Crystals that contain tin: Young's modulus, density and volume per atom

For 14 crystals that contain tin, the Young's modulus, density and volume per atom given here were calculated with PET-MAD-S 1.6, using UPET 0.3.1. The mean atomic mass is not a result of the calculations but follows directly from the formula.

| crystal | Young's modulus (GPa) | density (g/cm³) | volume per atom (Å³) | mean atomic mass (u) |
|---|---|---|---|---|
| Li2In3Sn2Pb (Pmmm) | 35.11 | 6.873 | 24.25 | 100 |
| GeSnTeS (P4/mmm) | 74.85 | 5.500 | 26.49 | 88 |
| Ba2SnAs2 (Cmc2_1) | 47.13 | 5.417 | 33.30 | 109 |
| Si5Ge2Sn2C (Imm2) | 115.99 | 4.251 | 20.90 | 54 |
| BeAg2SnS4 (I-4) | 53.28 | 4.606 | 21.26 | 59 |
| CdSnBiSb (I2_12_12_1) | 44.29 | 6.397 | 36.46 | 140 |
| AlGaIn2Sn8P4 (P-6m2) | 37.27 | 6.026 | 24.11 | 87 |
| TiSnO3 (P2_1/m) | 59.41 | 4.867 | 14.64 | 43 |
| SiGe2SnO8 (Cmm2) | 357.22 | 6.064 | 9.59 | 35 |
| SnPb2S4 (Ama2) | 27.94 | 5.818 | 26.97 | 94 |
| Si7Sn (I-42m) | 120.22 | 3.010 | 21.75 | 39 |
| In5Ag4Sn3 (Cm) | 43.10 | 8.236 | 22.88 | 113 |
| Na6WSnO8 (P2) | 112.84 | 4.884 | 12.08 | 36 |
| CuAgAuSn (P3m1) | 10.30 | 11.178 | 18.09 | 122 |

In general, the mean atomic mass tends to be lower where the Young's modulus is higher, though not in every case. Not every pair follows the pattern. For CdSnBiSb and SnPb2S4, the Young's moduli are 44.29 GPa and 27.94 GPa, so CdSnBiSb has the higher Young's modulus, yet the mean atomic masses are 140 u and 94 u, and the mean atomic mass of CdSnBiSb is the higher one.

Ba2SnAs2 and AlGaIn2Sn8P4 form a further exception. The Young's modulus of Ba2SnAs2 is higher (47.13 GPa versus 37.27 GPa), while its mean atomic mass (109 u) is higher than that of AlGaIn2Sn8P4 (87 u). The Young's modulus ranges from 10.30 GPa for CuAgAuSn to 357.22 GPa for SiGe2SnO8.